Here are 17 crystals of space group Pm-3m. For each one we give the elastic constant C12, transverse speed of sound, longitudinal speed of sound and Poisson's ratio, calculated with MACE-MPA-0 in MACE.

<table>
<tr><th>crystal</th><th>C12 (GPa)</th><th>transverse speed of sound (km/s)</th><th>longitudinal speed of sound (km/s)</th><th>Poisson's ratio</th></tr>
<tr><td>La3ScN</td><td>34.4</td><td>2.3</td><td>3.9</td><td>0.2471</td></tr>
<tr><td>Ca4Te3Se</td><td>15.6</td><td>2.5</td><td>4.2</td><td>0.2167</td></tr>
<tr><td>Sr3PN</td><td>21.6</td><td>2.5</td><td>4.3</td><td>0.2522</td></tr>
<tr><td>Eu3CdO4</td><td>53.5</td><td>2.6</td><td>4.5</td><td>0.2576</td></tr>
<tr><td>SbO</td><td>90.1</td><td>2.1</td><td>4.9</td><td>0.3910</td></tr>
<tr><td>Y3GaO</td><td>45.3</td><td>2.8</td><td>5.0</td><td>0.2664</td></tr>
<tr><td>Sc3TlN</td><td>64.0</td><td>3.5</td><td>5.6</td><td>0.1932</td></tr>
<tr><td>In4CN3</td><td>103.5</td><td>3.4</td><td>6.0</td><td>0.2663</td></tr>
<tr><td>Sc4O</td><td>59.4</td><td>3.6</td><td>6.3</td><td>0.2486</td></tr>
<tr><td>MgNi3C</td><td>98.2</td><td>3.3</td><td>6.4</td><td>0.3185</td></tr>
<tr><td>ZnCo3N</td><td>153.3</td><td>3.3</td><td>6.4</td><td>0.3216</td></tr>
<tr><td>LiNi3C</td><td>91.5</td><td>3.3</td><td>6.5</td><td>0.3271</td></tr>
<tr><td>HfTa3C4</td><td>171.6</td><td>4.1</td><td>6.9</td><td>0.2338</td></tr>
<tr><td>Ta3NbC4</td><td>195.3</td><td>4.1</td><td>7.2</td><td>0.2657</td></tr>
<tr><td>TiTa3C4</td><td>165.7</td><td>4.3</td><td>7.3</td><td>0.2364</td></tr>
<tr><td>Cr3AlN</td><td>141.9</td><td>3.5</td><td>7.3</td><td>0.3524</td></tr>
<tr><td>YB6</td><td>67.4</td><td>3.7</td><td>8.0</td><td>0.3638</td></tr>
</table>

Of all crystals here, TiTa3C4 has the highest transverse speed of sound: 4.3 km/s. SbO has the lowest transverse speed of sound: 2.1 km/s. Crystals with a higher transverse speed of sound tend to have a higher longitudinal speed of sound as well.

The tendency does not always hold. For Sc3TlN the transverse speed of sound is 3.5 km/s, for MgNi3C it is 3.3 km/s. The longitudinal speed of sound of Sc3TlN is 5.6 km/s, which is lower than the 6.4 km/s of MgNi3C. The mean transverse speed of sound is 4.2 km/s for the 3 crystals that contain tantalum. It is 3.0 km/s for all the others.